Computed mean nearest-neighbour distance, density and refractive index for crystals of four elements

For 12 crystals of four elements, the mean nearest-neighbour distance, density and refractive index were calculated with r2SCAN+D3(BJ) in the unnamed code and are given below.

| crystal | structure | mean nearest-neighbour distance (Å) | density (g/cm³) | long-wavelength refractive index |
|---|---|---|---|---|
| Th2SiGeO8 | I-4m2 | 1.8054 | 6.9 | 1.90 |
| Mg2GeSnO6 | C2/m | 1.9731 | 5.7 | 1.93 |
| Hf2SiGeO8 | I-4m2 | 1.7512 | 7.3 | 1.96 |
| Ca2AlAgS4 | I-42m | 2.4102 | 2.8 | 2.07 |
| TaNbIn2O8 | P2 | 1.9555 | 7.3 | 2.16 |
| K2TaNbO6 | Imm2 | 2.0982 | 5.8 | 2.24 |
| YScV2O8 | I-4 | 1.8130 | 4.6 | 2.25 |
| MgZnCd2Se4 | I-4 | 2.5109 | 5.0 | 2.40 |
| InPSe2S2 | C2 | 2.1791 | 3.9 | 2.43 |
| Mg2ZnCdTe4 | Pm | 2.7163 | 4.7 | 2.47 |
| Zn4CdSe4S | Imm2 | 2.4316 | 5.2 | 2.50 |
| Zn2AlAgSe4 | I-42m | 2.4306 | 5.2 | 2.52 |

Across the table, mean nearest-neighbour distance and refractive index largely rise together. Compare Ca2AlAgS4 and YScV2O8: mean nearest-neighbour distance 2.4102 Å and 1.8130 Å, refractive index 2.07 and 2.25. Despite the larger mean nearest-neighbour distance, Ca2AlAgS4 has the lower refractive index. In the table, Hf2SiGeO8 has the smallest mean nearest-neighbour distance, 1.7512 Å, and Mg2ZnCdTe4 the largest, 2.7163 Å.

Synthesisability is outside the scope of these calculations, and some entries are hypothetical.